Calculated values (optB86b-vdW, VASP) of the lattice parameter a, density of states near the Fermi level and density are tabulated for 10 crystals with the Heusler structure. The mean atomic mass is not a calculated result. It follows from the formula.

```
crystal   a (Å)  DOS within 0.2 eV of the Fermi level (states/eV per atom)  density (g/cm³)  mean atomic mass (u)
LiIn2Pt  6.5767                                                       0.25             10.1                 107.9
VNi2Si   5.6761                                                       0.85              7.1                  49.1
MnNi2Si  5.6568                                                       0.70              7.4                  50.1
Ni2ReSi  5.7762                                                       1.19             11.4                  82.9
Cr2TlCo  6.2187                                                       1.56             10.1                  91.8
Al2RhOs  5.9958                                                       0.31             10.7                  86.8
Cr2GaCo  5.8251                                                       1.22              7.8                  58.2
MnGaPd2  6.1374                                                       0.50              9.7                  84.4
LiCd2Pt  6.5051                                                       0.33             10.3                 106.7
LiAl2Rh  6.0158                                                       0.37              5.0                  41.0
```

The lattice parameter a ranges from 5.6568 Å for MnNi2Si to 6.5767 Å for LiIn2Pt. A tendency is seen for the mean atomic mass to be higher in crystals whose lattice parameter a is larger. Against the tendency, the mean atomic mass of LiAl2Rh is lower than that of Ni2ReSi (41.0 u against 82.9 u), although LiAl2Rh has the larger lattice parameter a (6.0158 Å against 5.7762 Å). A mean lattice parameter a of 5.7030 Å is found for the 3 crystals that contain silicon, against 6.1821 Å for the rest.